Distance to the site's neighbours, change in volume per atom and substitution energy of tellurium-doped crystals

All distance to the site's neighbours, change in volume per atom and substitution energy values in the following table come from PBE calculations in Quantum ESPRESSO 7.5. The table covers 9 tellurium-doped crystals.

| crystal | crystal structure | defect | mean distance to neighbours (Å) | change in volume (%) | substitution energy (eV) |
|---|---|---|---|---|---|
| Al2PN | R3m | Te-doped, cell of 28 atoms | 2.55 | 2.965 | 2.0 |
| In2SbAs | P4mm | Te-doped, cell of 32 atoms | 2.66 | 2.701 | 0.1 |
| AlAs | zinc blende | Te-doped, cell of 32 atoms | 2.74 | 1.403 | 1.3 |
| Cd4Se3S | P-43m | Te-doped, cell of 32 atoms | 2.84 | 2.074 | 0.4 |
| Y2Pt2BiSb | R3m | Te-doped, cell of 24 atoms | 2.94 | 0.845 | 0.6 |
| NaBr | rock salt | Te-doped, cell of 32 atoms | 3.15 | 2.016 | 3.3 |
| KBr | R-3m | Te-doped, −2.4% biaxial strain in the (111) plane, cell of 32 atoms | 3.45 | 1.481 | 3.3 |
| RbI | rock salt | Te-doped, cell of 32 atoms | 3.77 | 0.244 | 2.7 |
| BaIF | P4/nmm | Te-doped, cell of 24 atoms | 4.05 | 0.253 | 2.4 |

- No crystal in the table has a distance to the site's neighbours above that of Te-doped BaIF (4.05 Å) or below that of Te-doped Al2PN (2.55 Å).
- I see a tendency for change in volume per atom and distance to the site's neighbours to move in opposite directions, with some exceptions.
- Not every pair fits. The distance to the site's neighbours of Te-doped NaBr is larger than that of Te-doped AlAs (3.15 Å against 2.74 Å), although the change in volume per atom of Te-doped NaBr is larger (2.016 % against 1.403 %).

The defect energies are for neutral defects, with atoms exchanged with the pure elements.